**Computed transverse speed of sound, elastic constant C33 and Poisson's ratio for a set of crystals that contain calcium**

Listed below are the transverse speed of sound, elastic constant C33 and Poisson's ratio of 6 crystals that contain calcium, each computed at the PBE level with the unnamed code.

| crystal | transverse speed of sound (km/s) | C33 (GPa) | Poisson's ratio |
|---|---|---|---|
| CaMgNb2P4 (P4/mmm) | 3.75 | 261 | 0.27 |
| CaNi5 (P6/mmm) | 3.13 | 264 | 0.28 |
| Cs5Ca2As3 (I4/mmm) | 1.60 | 31 | 0.25 |
| CaCdPF (P4/nmm) | 2.24 | 77 | 0.33 |
| CaCu5 (P6/mmm) | 2.52 | 175 | 0.31 |
| CaHf2PbO6 (P4/mmm) | 3.15 | 326 | 0.28 |

The transverse speed of sound ranged from 1.60 km/s for Cs5Ca2As3 to 3.75 km/s for CaMgNb2P4. Crystals with a higher transverse speed of sound generally had a higher elastic constant C33, although the trend was not strict. For CaMgNb2P4 and CaNi5, the relation was reversed: CaMgNb2P4 had the higher transverse speed of sound (3.75 km/s, compared with 3.13 km/s), yet its elastic constant C33 (261 GPa) was lower than that of CaNi5 (264 GPa).